We calculated volume per atom, lattice parameter c and density for 6 crystals of the NiAs type that contain nitrogen with LAK, using VASP 6.6.1, and put the results in the table below. The mean atomic mass follows directly from the chemical formula, so no calculation was needed for it.

```
crystal  volume per atom (Å³)  c (Å)  density (g/cm³)  mean atomic mass (u)
MoN                    10.308  5.731             8.86                  55.0
NbN                    10.950  5.652             8.11                  53.5
InN                    13.390  5.689             7.99                  64.4
GaN                     9.796  5.061             7.10                  41.9
VN                      8.719  5.210             6.19                  32.5
ScN                    12.039  5.541             4.07                  29.5
```

Roughly speaking, crystals with a larger lattice parameter c tend to have a higher density too. One exception is ScN against GaN: ScN has the larger lattice parameter c (5.541 Å versus 5.061 Å), but its density is lower, 4.07 g/cm³ versus 7.10 g/cm³. The range of lattice parameter c runs from 5.061 Å for GaN up to 5.731 Å for MoN.